# Ionisation energy, band gap and surface energy of films with (11-20) faces

Below, 11 films with (11-20) faces are listed together with their ionisation energy, band gap and surface energy. All values were obtained from calculations with PBEsol in Quantum ESPRESSO 7.5.

```
crystal           crystal structure   film  ionisation energy (eV)  band gap (eV)  surface energy (J/m²)
Cd2SeS(11-20)                   R3m  6.3 Å                    5.73           1.58                  0.400
In5SbAs4(11-20)                 R3m  4.4 Å                    5.04           1.39                  0.418
GeSnSeS(11-20)                  R3m  6.0 Å                    4.44           0.37                  0.422
MgZnSe2(11-20)                  R3m  8.2 Å                    5.98           2.26                  0.430
AlInSbP(11-20)                 P3m1  4.2 Å                    5.45           1.70                  0.497
Ga4CdAs4S(11-20)                R3m  4.0 Å                    5.34           1.70                  0.508
Al2GaInP4(11-20)               P3m1  5.9 Å                    5.67           1.11                  0.816
MgZnCd2O4(11-20)               P3m1  8.5 Å                    5.59           0.82                  0.836
Si7C(11-20)                    P3m1  7.3 Å                    4.95           0.41                  0.883
HfSiC2(11-20)                P6_3mc  6.7 Å                    3.87           1.04                  1.732
Ga3AlN4(11-20)                 P3m1  7.9 Å                    5.81           1.93                  2.001
```

In the present data, the ionisation energy and the surface energy are not related in any evident way.